Minimum direct gap and mean nearest-neighbour distance in sheets that contain selenium, calculated values

Below are 9 sheets that contain selenium. For each, the table gives minimum direct gap and mean nearest-neighbour distance as calculated with r2SCAN in the unnamed code.

```
crystal       minimum direct gap (eV)  mean nearest-neighbour distance (Å)
Nb2InBiSe4S4                     0.67                                 2.49
In3BiTe4Se2                      0.94                                 2.83
Sb6Te4Se4S                       1.09                                 2.90
As6Te4Se4S                       1.33                                 2.55
MoTeSe                           1.33                                 2.61
Bi6Te4Se4S                       1.47                                 2.98
Sn3SeS5                          1.53                                 2.59
Bi2TeSeS                         1.65                                 2.90
HfSeS                            1.97                                 2.59
```

Sorting by mean nearest-neighbour distance does not put the minimum direct gap in any clear order. Minimum direct gap ranges from 0.67 eV for Nb2InBiSe4S4 to 1.97 eV for HfSeS.